We calculated the Fermi velocity and density of states at the Fermi level of 7 crystals of two elements. The method was PBEsol, and the program was VASP 6.6.1. The geometries used here come from an earlier relaxation with PBE. Unlike the other columns, the mean atomic mass is not computed. It is fixed by the composition.

| crystal | mean Fermi velocity (×10⁵ m/s) | mean atomic mass (u) | DOS at the Fermi level (states/eV per atom) |
|---|---|---|---|
| TiGe (P6_3/mmc) | 3.3 | 60.2 | 0.3 |
| NbGe2 (I4/mmm) | 7.1 | 79.4 | 0.3 |
| CoB (Cmcm) | 3.2 | 34.9 | 0.3 |
| MnB (Cmcm) | 3.1 | 32.9 | 0.5 |
| Ag2O (CdI2 type) | 3.6 | 77.2 | 0.7 |
| FeB (Cmcm) | 2.8 | 33.3 | 0.8 |
| FeO (P4_2/mmc) | 1.7 | 35.9 | 0.9 |

There is a tendency for Fermi velocity and mean atomic mass to move in the same direction. Crystals with a higher Fermi velocity mostly show a higher mean atomic mass. MnB and FeO run against this trend. MnB has the higher Fermi velocity (3.1 ×10⁵ m/s against 1.7 ×10⁵ m/s). Yet its mean atomic mass is lower, at 32.9 u against 35.9 u. Of all crystals listed, NbGe2 has the highest Fermi velocity (7.1 ×10⁵ m/s). FeO has the lowest Fermi velocity (1.7 ×10⁵ m/s).